The density of states near the Fermi level, c-axis Drude plasma energy and product of resistivity and mean free path of 9 crystals of space group R-3m were calculated with r2SCAN by means of the unnamed code. The values are reported in the table below. All calculations were performed on structures that had been relaxed with PBEsol beforehand. The mean atomic mass is included for comparison. It is obtained from the formula rather than from the calculations.

```
crystal,DOS within 0.2 eV of the Fermi level (states/eV per atom),mean atomic mass (u),c-axis Drude plasma energy (eV),resistivity × mean free path (×10⁻¹⁶ Ω m²)
Li3Ga2,0.2,32.05,5.3,15.344
NaTiS2,0.6,33.74,1.0,16.234
TaSiC2,0.2,58.26,6.4,10.680
Zn3Ga2,0.3,67.12,11.3,6.949
Zn3In2,0.3,85.16,7.4,10.300
PtSnO2,0.4,86.45,2.3,14.283
TaSiGe2,0.4,88.57,5.8,12.540
Hf2CN,0.2,95.75,6.8,10.303
Ba2N,0.6,96.22,0.9,33.146
```

The c-axis Drude plasma energy ranges from 0.9 eV for Ba2N to 11.3 eV for Zn3Ga2. Crystals with a larger product of resistivity and mean free path tend to have a lower c-axis Drude plasma energy. The tendency does not hold for Li3Ga2 and PtSnO2. Here Li3Ga2 has the larger product of resistivity and mean free path (15.344 ×10⁻¹⁶ Ω m², against 14.283 ×10⁻¹⁶ Ω m² for PtSnO2), but its c-axis Drude plasma energy, 5.3 eV, is higher than the 2.3 eV found for PtSnO2.